# Crystals of space group C2/m that contain ruthenium compared by formation energy and density of states near the Fermi level

We calculate the formation energy and density of states near the Fermi level of 14 crystals of space group C2/m that contain ruthenium. We use PBE and run the calculations in Quantum ESPRESSO 7.5. The table below shows the results. We list the mean atomic mass for comparison. It comes from the formula, not from the calculations.

| crystal | formation energy (eV/atom) | mean atomic mass (u) | DOS within 0.2 eV of the Fermi level (states/eV per atom) |
|---|---|---|---|
| HfRuSn2O6 | -1.6398 | 61.30 | 0.34 |
| Al5Co2Ru3 | -0.6280 | 55.60 | 0.64 |
| LuAg2RuO4 | -1.4055 | 69.47 | 0.42 |
| Ca2ZrRuO6 | -2.5326 | 36.84 | 0.31 |
| Sr2ZrRuO6 | -2.5520 | 46.35 | 0.28 |
| CoIr2Ru | 0.0318 | 136.11 | 1.16 |
| FeRuSb2O6 | -0.8368 | 49.64 | 0.58 |
| Al2FeRuO6 | -1.0704 | 30.69 | 0.57 |
| Ca2HfRuO6 | -2.5393 | 45.57 | 0.32 |
| HfRuPb2O6 | -1.7141 | 79.00 | 0.31 |
| Co4CuRu | 0.1596 | 66.72 | 1.23 |
| La2AlRuO6 | -2.6582 | 50.19 | 0.46 |
| ZrRuPb2O6 | -1.7190 | 70.27 | 0.30 |
| FeRuBi2O6 | -0.9230 | 67.09 | 0.52 |

The density of states near the Fermi level and the formation energy tend to rise together. A higher density of states near the Fermi level usually goes with a higher formation energy. An exception is La2AlRuO6 against HfRuPb2O6. Its density of states near the Fermi level is higher (0.46 states/eV per atom against 0.31 states/eV per atom), yet its formation energy is lower (-2.6582 eV/atom against -1.7141 eV/atom). At the top of the density of states near the Fermi level scale stands Co4CuRu, with 1.23 states/eV per atom. At the bottom stands Sr2ZrRuO6, with 0.28 states/eV per atom. The mean density of states near the Fermi level is 0.40 states/eV per atom for the 11 crystals that contain oxygen and 1.01 states/eV per atom for all others.